Below are 9 point defects in crystals that contain manganese with their maximum atomic spin moment and density of states near the Fermi level. I computed every value in FLEUR MaX-R8.1 at the PBEsol level.

```
crystal     crystal structure                            defect  max. spin moment of an atom (μB)  DOS within 0.4 eV of the Fermi level (states/eV per atom)
MnSi                    P2_13                            25% Zn                               1.3                                                       0.79
Mn3Fe4                   R-3m                            25% Co                               2.0                                                       1.23
Mn2CdSi                P4/mmm                            25% In                               2.3                                                       0.67
MnZn                CsCl type                          6.25% Ni                               2.9                                                       0.59
Mn2IrGe                 F-43m                            25% Sb                               3.1                                                       0.73
Mn6Ni16P7               Fm-3m        Cl-doped, cell of 29 atoms                               3.4                                                       0.52
MnPt8                  I4/mmm  C interstitial, cell of 28 atoms                               3.5                                                       1.04
Mn2Pt2SnSb                R3m                            25% Cr                               3.7                                                       0.51
MnAuSn           half-Heusler                          12.5% Zn                               3.9                                                       0.32
```

The maximum atomic spin moment is largest for MnAuSn with 12.5% Zn, at 3.9 μB, and smallest for MnSi with 25% Zn, at 1.3 μB. Most crystals with a larger maximum atomic spin moment come out with a lower density of states near the Fermi level. Compare the C interstitial in MnPt8 with Mn2CdSi with 25% In. With 3.5 μB against 2.3 μB, the C interstitial in MnPt8 has a larger maximum atomic spin moment, yet its density of states near the Fermi level of 1.04 states/eV per atom is higher than the 0.67 states/eV per atom of Mn2CdSi with 25% In.